### Mean nearest-neighbour distance, surface energy and electron affinity for a set of films that contain oxygen

Here are the mean nearest-neighbour distance, surface energy and electron affinity for 11 films that contain oxygen. All values were calculated with PBE, using CP2K 2026.2.

```
crystal	crystal structure	film	mean nearest-neighbour distance (Å)	surface energy (J/m²)	electron affinity (eV)
SiGeO4(010)	P2_12_12	7.0 Å	1.7212	1.163	4.619
SiO2(0001)	P3_221	10.9 Å	1.6034	2.177	4.587
TiO2(110)	I4_1/amd	5.3 Å	1.8209	0.891	4.452
Nb2O5(010)	Pmmn	12.9 Å	1.8661	0.586	4.425
HfTiO4(010)	P2_1/m	3.6 Å	1.8707	0.477	4.197
HfSnO4(001)	P2/c	7.9 Å	2.0567	1.192	4.171
HfGeO4(001)	I4_1/a	7.8 Å	1.8518	0.970	4.066
Y2Te2O(11-20)	P-6m2	4.0 Å	2.6065	0.505	3.431
CaWO4(001)	I4_1/a	5.8 Å	1.8811	0.411	3.182
HfO2(101)	P4_2/nmc	8.8 Å	2.0405	1.168	2.630
ZrO2(001)	rutile	6.5 Å	1.9629	1.323	2.521
```

The smallest electron affinity belongs to ZrO2(001), at 2.521 eV. The largest belongs to SiGeO4(010), at 4.619 eV. The mean nearest-neighbour distance and the electron affinity mostly move in opposite directions here: when the mean nearest-neighbour distance is larger, the electron affinity tends to be smaller. HfSnO4(001) and CaWO4(001) go against this. The mean nearest-neighbour distance of HfSnO4(001) is larger (2.0567 Å against 1.8811 Å), but its electron affinity is larger than that of CaWO4(001) (4.171 eV against 3.182 eV). Nb2O5(010) and CaWO4(001) are a useful pair here: almost the same mean nearest-neighbour distance (1.8661 Å versus 1.8811 Å), but a clearly different electron affinity (4.425 eV versus 3.182 eV).